The degree of spin polarisation near the Fermi level and net spin moment per atom given below for 12 crystals of space group P3m1 were obtained from PBEsol calculations performed with SIESTA. The structures employed here were taken from earlier relaxations performed with PBE.

<table>
<tr><th>crystal</th><th>degree of spin polarisation (%)</th><th>net moment per atom (μB)</th></tr>
<tr><td>Co3Cu2</td><td>59.42</td><td>0.96</td></tr>
<tr><td>FeNi</td><td>61.68</td><td>1.62</td></tr>
<tr><td>FeCoNi</td><td>72.43</td><td>1.62</td></tr>
<tr><td>AlCoAg</td><td>50.60</td><td>0.37</td></tr>
<tr><td>CoNiRu</td><td>19.70</td><td>0.66</td></tr>
<tr><td>CoNiPd</td><td>73.12</td><td>0.94</td></tr>
<tr><td>MnFe2Co</td><td>5.12</td><td>0.33</td></tr>
<tr><td>CoNiCu</td><td>68.55</td><td>0.75</td></tr>
<tr><td>FeNiPt</td><td>58.45</td><td>1.26</td></tr>
<tr><td>Co7Pd3</td><td>67.19</td><td>1.32</td></tr>
<tr><td>FeCuSeO</td><td>52.66</td><td>1.07</td></tr>
<tr><td>NbCrN2</td><td>9.18</td><td>0.36</td></tr>
</table>

Across the table, the degree of spin polarisation near the Fermi level is highest for CoNiPd (73.12 %) and lowest for MnFe2Co (5.12 %). Crystals with a higher degree of spin polarisation near the Fermi level generally also have a larger net spin moment per atom, although the trend is not without exceptions. The trend does not hold for CoNiPd and FeNi. The degree of spin polarisation near the Fermi level is higher for CoNiPd (73.12 %) than for FeNi (61.68 %), but the net spin moment per atom of CoNiPd, 0.94 μB, is smaller than the 1.62 μB of FeNi. FeCoNi (72.43 %) and CoNiPd (73.12 %) differ little in degree of spin polarisation near the Fermi level. Their net spin moments per atom, 1.62 μB and 0.94 μB, are however clearly distinct.